## Band gap, mean nearest-neighbour distance and minimum optical phonon frequency across crystals that contain hafnium

For 6 crystals that contain hafnium I calculated the band gap, mean nearest-neighbour distance and minimum optical phonon frequency with HSE06, using the unnamed plane-wave code, and collected the results below. Mean atomic mass comes from the formula alone, not from the calculations.

```
crystal      structure  band gap (eV)  mean nearest-neighbour distance (Å)  min. optical phonon at Γ (cm⁻¹)  mean atomic mass (u)
HfCu2P2          P-3m1           0.00                                2.389                            106.0                 73.51
HfMo2      cubic Laves           0.00                                2.817                            146.2                123.46
HfW2       cubic Laves           0.00                                2.836                            135.5                182.06
Ba2HfTiO6       P4/mmm           3.34                                2.168                           -304.4                 59.70
HfSiO4           F-43m           6.30                                1.670                             54.4                 45.10
HfO2          P4_2/nmc           6.34                                2.064                             78.3                 70.16
```

On the whole, minimum optical phonon frequency goes up with mean atomic mass: where the mean atomic mass is higher, the minimum optical phonon frequency tends to be higher too. HfW2 and HfMo2 go against this. HfW2 has the higher mean atomic mass of the two (182.06 u against 123.46 u), yet its minimum optical phonon frequency is lower: 135.5 cm⁻¹ against 146.2 cm⁻¹. The highest minimum optical phonon frequency belongs to HfMo2 (146.2 cm⁻¹), the lowest to Ba2HfTiO6 (-304.4 cm⁻¹). Mean minimum optical phonon frequency: -57.2 cm⁻¹ for the 3 crystals that contain oxygen, 129.2 cm⁻¹ for all others. Reading the table: any negative frequency is really an imaginary frequency, and it tells us the structure isn't stable in this arrangement.